This exercise uses calculated data for 8 crystals that contain silicon. The table gives Young's modulus and longitudinal speed of sound, obtained with SevenNet-l3i5 in SevenNet 0.13.0.

```
crystal        structure  Young's modulus (GPa)  longitudinal speed of sound (km/s)
SiGe3N4O2             P1                  152.5                                 6.6
Co6Si5Ge            Pmm2                  165.2                                 6.1
CoNiIrSi6           Imm2                   66.1                                 5.4
Si2P2O            Cmc2_1                   62.3                                 5.2
Si5Ge3Sn4             Cm                   56.4                                 4.4
Cd4SiGe3As4P4         P1                   58.2                                 4.3
SiGeSnO6              P1                   48.8                                 3.8
SnSiO4                C2                   38.4                                 3.8
```

Of all the crystals, Co6Si5Ge has the highest Young's modulus, with 165.2 GPa. At the other end stands SnSiO4, with 38.4 GPa. A tendency appears when we sort by the Young's modulus. As the Young's modulus becomes higher, the longitudinal speed of sound mostly becomes higher. An exception to the trend: Co6Si5Ge has a higher Young's modulus than SiGe3N4O2 (165.2 GPa against 152.5 GPa), but a lower longitudinal speed of sound (6.1 km/s against 6.6 km/s). Consider only the 3 crystals that contain tin. Their mean Young's modulus comes to 47.9 GPa. The remaining crystals give a mean of 100.9 GPa.